Comparison of defect formation energy, density of states near the Fermi level and maximum shift of a host atom across point defects in crystals that contain silicon

This table collects the defect formation energy, density of states near the Fermi level and maximum shift of a host atom of 15 point defects in crystals that contain silicon. The values come from LDA calculations carried out in VASP 6.6.1.

```json
[
  {"crystal": "WSi2", "crystal structure": "I4/mmm", "defect": "Si-on-W antisite, cell of 27 atoms", "defect formation energy (eV)": 3.368, "DOS within 0.4 eV of the Fermi level (states/eV per atom)": 0.229, "max. shift of a host atom (Å)": 0.05},
  {"crystal": "Pt6SiGe2", "crystal structure": "P-62m", "defect": "Si-on-Pt antisite (11-fold site), cell of 27 atoms", "defect formation energy (eV)": 0.890, "DOS within 0.4 eV of the Fermi level (states/eV per atom)": 0.235, "max. shift of a host atom (Å)": 1.15},
  {"crystal": "CoSi2", "crystal structure": "fluorite", "defect": "Si-on-Co antisite, cell of 24 atoms", "defect formation energy (eV)": 0.748, "DOS within 0.4 eV of the Fermi level (states/eV per atom)": 0.246, "max. shift of a host atom (Å)": 0.14},
  {"crystal": "Co3NiSi8", "crystal structure": "Pm-3m", "defect": "Co vacancy, cell of 23 atoms", "defect formation energy (eV)": 3.116, "DOS within 0.4 eV of the Fermi level (states/eV per atom)": 0.262, "max. shift of a host atom (Å)": 0.03},
  {"crystal": "NiPtSi2", "crystal structure": "P4mm", "defect": "Ni vacancy, cell of 31 atoms", "defect formation energy (eV)": 1.910, "DOS within 0.4 eV of the Fermi level (states/eV per atom)": 0.282, "max. shift of a host atom (Å)": 0.13},
  {"crystal": "TaSiC2", "crystal structure": "P3m1", "defect": "Ta vacancy (site 2 of 3), cell of 35 atoms", "defect formation energy (eV)": 4.273, "DOS within 0.4 eV of the Fermi level (states/eV per atom)": 0.316, "max. shift of a host atom (Å)": 0.09},
  {"crystal": "NbSiC2", "crystal structure": "P6_3mc", "defect": "C-on-Si antisite, cell of 32 atoms", "defect formation energy (eV)": 4.055, "DOS within 0.4 eV of the Fermi level (states/eV per atom)": 0.345, "max. shift of a host atom (Å)": 0.37},
  {"crystal": "HfTi2WSi8", "crystal structure": "Pm", "defect": "Hf-on-Ti antisite (site 2 of 2), cell of 24 atoms", "defect formation energy (eV)": 0.272, "DOS within 0.4 eV of the Fermi level (states/eV per atom)": 0.388, "max. shift of a host atom (Å)": 0.17},
  {"crystal": "HfTiSi2", "crystal structure": "Pmc2_1", "defect": "Ti interstitial, cell of 33 atoms", "defect formation energy (eV)": 4.120, "DOS within 0.4 eV of the Fermi level (states/eV per atom)": 0.392, "max. shift of a host atom (Å)": 0.73},
  {"crystal": "Ta5Si3", "crystal structure": "I4/mcm", "defect": "Ta-on-Si antisite (10-fold site), cell of 32 atoms", "defect formation energy (eV)": 4.548, "DOS within 0.4 eV of the Fermi level (states/eV per atom)": 0.410, "max. shift of a host atom (Å)": 0.06},
  {"crystal": "ZrHfTa2Si4", "crystal structure": "Pmm2", "defect": "Ta-on-Zr antisite, cell of 32 atoms", "defect formation energy (eV)": 0.346, "DOS within 0.4 eV of the Fermi level (states/eV per atom)": 0.461, "max. shift of a host atom (Å)": 0.06},
  {"crystal": "ZrPtSi2", "crystal structure": "Pmma", "defect": "Zr-on-Pt antisite, cell of 32 atoms", "defect formation energy (eV)": 0.752, "DOS within 0.4 eV of the Fermi level (states/eV per atom)": 0.483, "max. shift of a host atom (Å)": 0.97},
  {"crystal": "Ti2NiRuSi2", "crystal structure": "R-3m", "defect": "Ru-on-Si antisite, cell of 24 atoms", "defect formation energy (eV)": 1.132, "DOS within 0.4 eV of the Fermi level (states/eV per atom)": 0.573, "max. shift of a host atom (Å)": 0.22},
  {"crystal": "Hf2Si", "crystal structure": "I4/mcm", "defect": "Hf vacancy, cell of 23 atoms", "defect formation energy (eV)": 3.399, "DOS within 0.4 eV of the Fermi level (states/eV per atom)": 0.668, "max. shift of a host atom (Å)": 0.16},
  {"crystal": "Fe3Si", "crystal structure": "Fm-3m", "defect": "Fe-on-Si antisite, cell of 32 atoms", "defect formation energy (eV)": 0.154, "DOS within 0.4 eV of the Fermi level (states/eV per atom)": 1.002, "max. shift of a host atom (Å)": 0.01}
]
```

The density of states near the Fermi level and the defect formation energy show no evident connection here. Only neutral defects are considered. The pure elements serve as the reservoir for exchanged atoms.